We calculated the density of states near the Fermi level and work function of 10 films that contain gold with PBE in CP2K, and the table collects the results. The structures used here had first been relaxed with PBEsol.

<table>
<tr><th>crystal</th><th>crystal structure</th><th>film</th><th>DOS within 0.2 eV of the Fermi level (states/eV per atom)</th><th>work function (eV)</th></tr>
<tr><td>AuSn4(001)</td><td>Ccce</td><td>6.4 Å</td><td>0.393</td><td>4.1</td></tr>
<tr><td>InCu2Au2Sn(100)</td><td>I4mm</td><td>4.0 Å</td><td>0.452</td><td>4.4</td></tr>
<tr><td>Cu3AuSn4(10-10)</td><td>P-3m1</td><td>7.2 Å</td><td>0.518</td><td>4.2</td></tr>
<tr><td>Co2CuAuSi4(010)</td><td>–</td><td>11 Å, Au at the surface</td><td>0.529</td><td>4.3</td></tr>
<tr><td>AuPt(110)</td><td>P4/mmm</td><td>11.9 Å</td><td>0.942</td><td>5.6</td></tr>
<tr><td>Cu2AuSn(100)</td><td>Ama2</td><td>4.3 Å</td><td>0.408</td><td>4.5</td></tr>
<tr><td>Hf2Au(001)</td><td>–</td><td>12 Å, Hf at the surface</td><td>1.399</td><td>4.2</td></tr>
<tr><td>Li3Au(110)</td><td>Fm-3m</td><td>11.0 Å</td><td>0.395</td><td>3.3</td></tr>
<tr><td>InAu3(100)</td><td>Pmmn</td><td>7.1 Å</td><td>0.435</td><td>4.9</td></tr>
<tr><td>Al4CuAu(100)</td><td>I422</td><td>12.3 Å</td><td>0.373</td><td>4.4</td></tr>
</table>

Of all entries, AuPt(110) has the largest work function (5.6 eV) and Li3Au(110) has the smallest (3.3 eV). In this table, the density of states near the Fermi level and the work function show no clear relation.